## Computed band gaps of selected crystals of space group P-4m2

Listed are 14 crystals of space group P-4m2 together with their band gaps. The values were calculated in VASP 6.6.1 with HSE03. The calculations start from structures that had already been relaxed at the r2SCAN level. No calculation enters the mean atomic mass, which is determined by the formula of each crystal.

| crystal | band gap (eV) | mean atomic mass (u) |
|---|---|---|
| GaAlN2 | 4.0 | 31.18 |
| MnBeSe2 | 1.8 | 55.47 |
| Al2AsP | 1.8 | 39.96 |
| Ga2AsP | 1.7 | 61.34 |
| GaAlAs2 | 1.7 | 61.64 |
| GaInP2 | 1.6 | 61.62 |
| In2AsP | 0.7 | 83.88 |
| B2AsN | 0.6 | 27.64 |
| GaInAs2 | 0.5 | 83.60 |
| Ga3InSb4 | 0.4 | 101.38 |
| In2SbP | 0.2 | 95.59 |
| GaInSb2 | 0.2 | 107.02 |
| In2SbAs | 0.0 | 106.58 |
| GaInBi2 | 0.0 | 150.63 |

Taken as a whole, the data suggest that a higher mean atomic mass is usually accompanied by a smaller band gap. An exception is Ga2AsP compared with B2AsN: its mean atomic mass is higher, 61.34 u against 27.64 u, yet its band gap, 1.7 eV, is larger than the 0.6 eV of B2AsN. The 3 crystals that contain aluminium have a mean band gap of 2.5 eV, against 0.7 eV for the remaining entries.